# Bulk modulus, longitudinal speed of sound, elastic constant C11 and formation energy for crystals of space group Pm-3m

This table gives the bulk modulus, longitudinal speed of sound, elastic constant C11 and formation energy of 10 crystals of space group Pm-3m. The values come from PBEsol calculations run in SIESTA.

```
crystal   bulk modulus (GPa)  longitudinal speed of sound (km/s)  C11 (GPa)  formation energy (eV/atom)
Ti3TaC4                  293                                 8.7        623                       -0.96
TiCr3N4                  265                                 8.9        547                       -1.11
Lu3TlC                    94                                 4.1        213                       -0.57
YRh3B                    197                                 5.9        375                       -0.79
Sr4SeS3                   52                                 4.9        121                       -2.32
Zn4TeSe3                  76                                 4.4        145                       -0.30
Mg3ZnS4                   82                                 7.0        167                       -1.32
ScIn3N4                  173                                 6.5        285                       -0.54
Sc3InN4                  206                                 8.5        379                       -1.72
Sc3TlC                   103                                 5.9        228                       -0.72
```

The longitudinal speed of sound ranges from 4.1 km/s for Lu3TlC to 8.9 km/s for TiCr3N4. The elastic constant C11 and the longitudinal speed of sound tend to rise together. Where the elastic constant C11 is higher, the longitudinal speed of sound is mostly higher too. YRh3B and Mg3ZnS4 form an exception. The elastic constant C11 of YRh3B is 375 GPa, against 167 GPa for Mg3ZnS4. The longitudinal speed of sound of YRh3B is 5.9 km/s, which is lower than the 7.0 km/s of Mg3ZnS4.